## Table of density of states near the Fermi level, Fermi velocity, volume per atom and density for crystals that contain silver

The table below lists 12 crystals that contain silver with their density of states near the Fermi level, Fermi velocity, volume per atom and density, all calculated with LDA in Quantum ESPRESSO 7.5.

<table>
<tr><th>crystal</th><th>structure</th><th>DOS within 0.2 eV of the Fermi level (states/eV per atom)</th><th>mean Fermi velocity (×10⁵ m/s)</th><th>volume per atom (Å³)</th><th>density (g/cm³)</th></tr>
<tr><td>TaAg3</td><td>Cu3Au type</td><td>1.76</td><td>2.219</td><td>16.604</td><td>12.61</td></tr>
<tr><td>Ti2Ag</td><td>I4/mmm</td><td>0.78</td><td>3.196</td><td>15.967</td><td>7.06</td></tr>
<tr><td>Ag2O</td><td>CdI2 type</td><td>0.61</td><td>4.042</td><td>13.096</td><td>9.79</td></tr>
<tr><td>AgIrRuMo</td><td>P3m1</td><td>0.73</td><td>4.886</td><td>14.459</td><td>14.27</td></tr>
<tr><td>AlAg</td><td>NiAs type</td><td>0.33</td><td>8.225</td><td>15.763</td><td>7.10</td></tr>
<tr><td>AlAgGe</td><td>half-Heusler</td><td>0.23</td><td>8.489</td><td>18.465</td><td>6.22</td></tr>
<tr><td>AlAg</td><td>WC type</td><td>0.24</td><td>9.843</td><td>15.708</td><td>7.13</td></tr>
<tr><td>Li2InAg</td><td>F-43m</td><td>0.31</td><td>10.566</td><td>16.185</td><td>6.07</td></tr>
<tr><td>LiAgPtSn</td><td>F-43m</td><td>0.30</td><td>10.591</td><td>15.800</td><td>11.26</td></tr>
<tr><td>InCuAg2</td><td>P4/mmm</td><td>0.28</td><td>11.712</td><td>15.793</td><td>10.36</td></tr>
<tr><td>InAg</td><td>R-3m</td><td>0.33</td><td>12.123</td><td>19.172</td><td>9.64</td></tr>
<tr><td>Ag3Hg</td><td>Cu3Au type</td><td>0.25</td><td>13.278</td><td>16.870</td><td>12.90</td></tr>
</table>

Looking at the density, AgIrRuMo comes out on top with 14.27 g/cm³, and Li2InAg comes last with 6.07 g/cm³. We see no clear link between the density and the density of states near the Fermi level for these crystals. If we take only the 3 crystals that contain aluminium, the mean density is 6.82 g/cm³. For the rest it is 10.44 g/cm³.